For 13 crystals of the Cu3Au type, the density and volume per atom were calculated with PBE, using VASP 6.6.1, and are listed in the table. The column for mean atomic mass needs no calculation, since the formula determines it.

```
crystal  mean atomic mass (u)  density (g/cm³)  volume per atom (Å³)
TiB3                    20.07             4.14                  8.05
Ti3H                    36.15             4.19                 14.34
BeAu3                  149.98            15.57                 16.00
CaRu3                   85.82             8.78                 16.24
Ti3Br                   55.88             5.45                 17.02
CaNb3                   79.70             6.43                 20.59
BeBr3                   62.18             4.28                 24.15
Na3Mo                   41.23             2.78                 24.65
CsBe3                   39.99             2.67                 24.85
MoBi3                  180.72            11.28                 26.61
CsGe3                   87.70             5.28                 27.56
CsCr3                   72.22             4.33                 27.67
K3Rh                    55.05             2.46                 37.18
```

At 15.57 g/cm³, the density of BeAu3 is the highest in the set. At the other end is K3Rh, with 2.46 g/cm³. As a rule, the density is higher where the mean atomic mass is higher, though the trend is not strict.

Compare K3Rh with TiB3: the mean atomic mass is 55.05 u for K3Rh and 20.07 u for TiB3, so K3Rh has the higher mean atomic mass. Its density, however, is lower, 2.46 g/cm³ against 4.14 g/cm³. K3Rh is the less dense of the two even though its atoms are heavier. The reason is that they take up more room, 37.18 Å³ per atom against 8.05 Å³ for TiB3, and density is mean atomic mass over volume per atom. Na3Mo and Ti3H also run against the tendency: Na3Mo has the higher mean atomic mass (41.23 u against 36.15 u), yet its density is lower (2.78 g/cm³ against 4.19 g/cm³). Density is mean atomic mass divided by volume per atom. For Na3Mo, the volume per atom is 24.65 Å³ against 14.34 Å³ for Ti3H, and this difference is large enough to make Na3Mo less dense despite its heavier atoms.